Data on crystals of three elements: bulk modulus and shear modulus

This table collects calculated bulk modulus and shear modulus for 13 crystals of three elements, obtained with PET-OMat-S as implemented in UPET.

| crystal | bulk modulus (GPa) | shear modulus (GPa) |
|---|---|---|
| NbVSi2 (R-3m) | 152 | 48.7 |
| WMo2C3 (Cm) | 355 | 239.1 |
| MgCd4O5 (I-4m2) | 95 | 22.6 |
| FeSiGe (Ima2) | 142 | 79.8 |
| Co3Ge2Se2 (R-3m) | 95 | 52.9 |
| NbAlC2 (P6_3mc) | 152 | 60.3 |
| Ti3WSi8 (Cm) | 141 | 81.3 |
| Mg3NiC4 (Immm) | 120 | 73.0 |
| CaAs2O6 (P-31m) | 116 | 60.8 |
| ZnCdSe2 (P3m1) | 49 | 19.2 |
| Mg3AsP (Pmm2) | 48 | 29.3 |
| Ba4Si5Ge3 (C2) | 40 | 25.1 |
| CoIr3C (P4/mmm) | 277 | 72.5 |

Among these crystals, the highest shear modulus belongs to WMo2C3, at 239.1 GPa, and the lowest to ZnCdSe2, at 19.2 GPa. Where the shear modulus is higher, the bulk modulus is in most cases higher too. This does not hold for Mg3NiC4 and NbVSi2. The shear modulus of Mg3NiC4 is higher (73.0 GPa against 48.7 GPa), while its bulk modulus is lower (120 GPa against 152 GPa).